For 11 crystals that contain copper we tabulate the mean nearest-neighbour distance, c-axis phonon-limited resistivity at 300 K and electron mean free path at 300 K. These are computed results, obtained with r2SCAN using the unnamed plane-wave code.

| crystal | mean nearest-neighbour distance (Å) | c-axis phonon-limited resistivity at 300 K (μΩ cm) | electron mean free path at 300 K (nm) |
|---|---|---|---|
| Cu3Au (I4/mmm) | 2.64 | 2 | 32 |
| Ti2Al2Cu2PtIr (P-4m2) | 2.63 | 77 | 2 |
| Al2Cu (CdI2 type) | 2.56 | 8 | 23 |
| Cu4Mo (I4/m) | 2.49 | 32 | 3 |
| TiAl5Cu (P4/mmm) | 2.56 | 30 | 5 |
| Al3NiCuRu (P4mm) | 2.52 | 16 | 11 |
| Al4CuRh5 (P4/mmm) | 2.54 | 10 | 26 |
| BaNiCu2 (R3m) | 2.56 | 45 | 10 |
| LaCu5 (P6/mmm) | 2.59 | 15 | 5 |
| Al3NiCuIr (P4mm) | 2.53 | 15 | 23 |
| Ti2Al2Cu2PtRh (P-4m2) | 2.63 | 69 | 2 |

The c-axis phonon-limited resistivity at 300 K ranges from 2 μΩ cm for Cu3Au up to 77 μΩ cm for Ti2Al2Cu2PtIr. There is a tendency, rather than a strict rule, for a higher c-axis phonon-limited resistivity at 300 K to accompany a shorter electron mean free path at 300 K. Compare Al3NiCuRu with LaCu5. The c-axis phonon-limited resistivity at 300 K is 16 μΩ cm for Al3NiCuRu and 15 μΩ cm for LaCu5, so Al3NiCuRu has the higher c-axis phonon-limited resistivity at 300 K, but its electron mean free path at 300 K is longer: 11 nm against 5 nm.